Outward shift of the neighbours, maximum shift of a host atom and defect formation energy for a set of point defects in crystals that contain zirconium

The following values of outward shift of the neighbours, maximum shift of a host atom and defect formation energy were computed for 10 point defects in crystals that contain zirconium. All calculations were performed with MACE-MPA-0 in MACE.

```
crystal	crystal structure	defect	mean outward shift of neighbours (Å)	max. shift of a host atom (Å)	defect formation energy (eV)
Ba2ZrHfO6	P4/mmm	Zr vacancy, cell of 39 atoms	0.09	0.167	15.53
SrSc2ZrO6	Pmc2_1	Sc vacancy, cell of 39 atoms	0.26	0.770	10.60
Ba3Zr2HfO9	Cmmm	O vacancy (site 1 of 4), cell of 29 atoms	0.08	0.081	6.43
ZrTa2C3	Immm	Zr vacancy, cell of 29 atoms	0.03	0.079	5.26
Zr5CuSn3	P6_3/mcm	Sn vacancy, cell of 35 atoms	-0.04	0.206	3.57
Zr2HfTiN2	Amm2	Ti vacancy, cell of 23 atoms	0.13	0.199	3.10
ZrHfTiN3	I4mm	Hf vacancy, cell of 29 atoms	0.09	0.175	2.84
Zr4HfN5	I4/m	Zr vacancy, cell of 29 atoms	0.07	0.110	2.59
ZrTiVN3	P3m1	N vacancy (next to 3 Ti and 3 V), cell of 23 atoms	0.08	0.101	2.18
ZrNi2	cubic Laves	Ni-on-Zr antisite, cell of 24 atoms	-0.04	0.298	-1.40
```

The largest maximum shift of a host atom in the table is found for the Sc vacancy in SrSc2ZrO6, at 0.770 Å, and the smallest maximum shift of a host atom for the Zr vacancy in ZrTa2C3, at 0.079 Å. When the outward shift of the neighbours is compared with the maximum shift of a host atom, no consistent pattern is found for these crystals. All defects are taken as neutral. Their energies refer to atoms exchanged with the pure elements.